Values of band gap and density for a set of crystals of space group I-4m2 that contain phosphorus

Each row of the table is one of 12 crystals of space group I-4m2 that contain phosphorus. The band gap and density are given for each. The calculations used LDA and were run in VASP.

| crystal | band gap (eV) | density (g/cm³) |
|---|---|---|
| TiTaPN | 0.000 | 8.923 |
| TaNbP2O8 | 0.000 | 6.168 |
| In3Sb2P | 0.000 | 5.614 |
| In3AsP2 | 0.242 | 5.189 |
| AlIn6P7 | 0.859 | 4.595 |
| In3As2P | 0.000 | 5.469 |
| Ga3As2P | 0.927 | 5.084 |
| AlIn2Bi2P | 0.000 | 6.343 |
| Ga5As3P2 | 1.001 | 5.008 |
| Al2InP3 | 1.422 | 3.355 |
| GaIn2P3 | 0.792 | 4.720 |
| Al3Sb2P | 0.780 | 3.839 |

Split the table in two. The 3 crystals that contain gallium have a mean band gap of 0.907 eV. The others have a mean of 0.367 eV. A rough rule holds in this set. A higher density tends to come with a smaller band gap. Treat it as a tendency only. The trend does not hold for every pair. Compare Ga3As2P with Al3Sb2P. The density of Ga3As2P is 5.084 g/cm³, that of Al3Sb2P is 3.839 g/cm³. But the band gap of Ga3As2P is larger, at 0.927 eV against 0.780 eV.